### Films with (100) faces: calculated density of states near the Fermi level and work function

For this exercise we took 10 films with (100) faces and calculated their density of states near the Fermi level and work function with LDA, using GPAW 26.7.0. The results are in the table. Before these calculations, the crystal structures had been relaxed with PBEsol.

| crystal | crystal structure | film | DOS within 0.2 eV of the Fermi level (states/eV per atom) | work function (eV) |
|---|---|---|---|---|
| CaSi(100) | – | 11 Å, Ca at the surface | 0.5 | 3.66 |
| Ru2SeO3(100) | – | 9 Å, Se at the surface | 0.6 | 5.25 |
| Nb3B2(100) | P4/mbm | 9.2 Å | 0.5 | 4.18 |
| NbVSe4(100) | Cmmm | 8.7 Å | 0.6 | 5.23 |
| Li4Mg(100) | C2/m | 20.5 Å | 0.5 | 2.88 |
| RhO2(100) | rutile | 6.7 Å | 0.9 | 6.71 |
| ZrTiSi2Ge2(100) | C2 | 6.6 Å | 0.6 | 4.35 |
| MgCuSe2(100) | Pmn2_1 | 8.0 Å | 0.6 | 6.01 |
| Ni2Pd(100) | Immm | 6.5 Å | 1.9 | 4.95 |
| TaNb3N4(100) | Imm2 | 7.3 Å | 0.5 | 4.41 |

The work function was largest for RhO2(100) at 6.71 eV and smallest for Li4Mg(100) at 2.88 eV. As a rule, a larger work function went along with a higher density of states near the Fermi level in this table. The rule was a tendency, and it had exceptions. Not all crystals followed this. Compared with Ni2Pd(100), MgCuSe2(100) had a larger work function, 6.01 eV against 4.95 eV, and still a lower density of states near the Fermi level, 0.6 states/eV per atom against 1.9 states/eV per atom.